This table gives calculated values of the density, net spin moment per atom and mean nearest-neighbour distance for 11 crystals of three elements. All calculations were carried out with PBE in the unnamed plane-wave code.

```
crystal    structure  density (g/cm³)  net moment per atom (μB)  mean nearest-neighbour distance (Å)
VP2O7           P2_1            2.847                       0.1                                1.573
HfV3O8            Pm            3.755                       0.2                                1.816
Mg4CuO5         I4/m            4.148                       0.1                                2.108
Cr2AlO4     I4_1/amd            4.528                       0.0                                1.881
MnFeB8          P2/m            4.539                       0.0                                1.768
Al5Co2Cu3     P4/mmm            5.811                       0.1                                2.520
VFeB2           Amm2            6.187                       0.4                                1.988
CeIrSi3         I4mm            7.842                       0.1                                2.518
HfNiO3           R-3            8.222                       0.4                                2.051
Ni12Pd2Pt       C2/m           10.239                       0.6                                2.493
Fe2PdPt5        Fmmm           16.660                       1.0                                2.717
```

The highest density here is that of Fe2PdPt5, 16.660 g/cm³, and the lowest is found for VP2O7, 2.847 g/cm³. There is a general tendency for the mean nearest-neighbour distance to rise with the density: a higher density mostly goes with a larger mean nearest-neighbour distance. The trend does not hold everywhere. Compare HfNiO3 and Al5Co2Cu3, with a density of 8.222 g/cm³ and 5.811 g/cm³ respectively. Although HfNiO3 has the higher density, its mean nearest-neighbour distance of 2.051 Å is smaller than the 2.520 Å found for Al5Co2Cu3. The same is true of MnFeB8 and Mg4CuO5. With a density of 4.539 g/cm³, MnFeB8 sits above Mg4CuO5 at 4.148 g/cm³, yet the mean nearest-neighbour distance of MnFeB8 (1.768 Å) is smaller than that of Mg4CuO5 (2.108 Å). The 5 crystals that contain oxygen have a mean density of 4.700 g/cm³, compared with 8.546 g/cm³ for the others. Volumes calculated with PBE are generally slightly larger than measured values, which leads to densities that are slightly too low.